# Single layers and their effective electron mass and minimum direct gap

For 7 single layers, the effective electron mass and minimum direct gap were calculated with GLLB-SC. The program used was GPAW 26.7.0. The table below shows the results. All structures had first been relaxed with PBEsol. The properties were then calculated with another method.

| crystal | electron mass (mₑ) | minimum direct gap (eV) |
|---|---|---|
| InCl3 | 1.00 | 6.8 |
| As2Te3 | 0.98 | 1.8 |
| ZrMo2O8 | 0.84 | 5.8 |
| CdPbBr4 | 0.63 | 5.1 |
| Sr3SO6 | 0.63 | 6.7 |
| Ba3SO6 | 0.61 | 7.0 |
| Sb2As2Te2SeS3 | 0.30 | 1.4 |

Of all crystals in the table, Ba3SO6 has the largest minimum direct gap and Sb2As2Te2SeS3 the smallest. In this table, the minimum direct gap and the effective electron mass show no clear relation.